Calculated work function and density of states near the Fermi level of films that contain copper

Below you will find 8 films that contain copper, together with their work function and density of states near the Fermi level. These numbers were calculated using GPAW 26.7.0 and RPBE. A separate method, PBE, was used to relax the crystal structures before these calculations were run.

```
crystal         crystal structure                     film  work function (eV)  DOS within 0.2 eV of the Fermi level (states/eV per atom)
Cu2Pt(110)                   Immm                   10.9 Å                 4.9                                                        0.4
Co5Cu2(001)                     –  12 Å, Cu at the surface                 3.9                                                        1.0
CuO(101)                 P4_2/mmc                    5.1 Å                 4.9                                                        0.7
GaCoCuAs(010)              Pmn2_1                   11.5 Å                 4.3                                                        0.6
Al3CuPt(11-20)               P3m1                    8.5 Å                 4.5                                                        0.3
ZnCu4(110)                   I4/m                   12.3 Å                 4.1                                                        0.3
CuF2(001)                  P2_1/c                   11.7 Å                 7.1                                                        0.7
Co2Cu(100)                   C2/m                    9.0 Å                 4.3                                                        0.9
```

Of the crystals in the table, CuF2(001) has the largest work function, at 7.1 eV, and Co5Cu2(001) has the smallest, at 3.9 eV. There is no clear link between the work function and the density of states near the Fermi level among these crystals.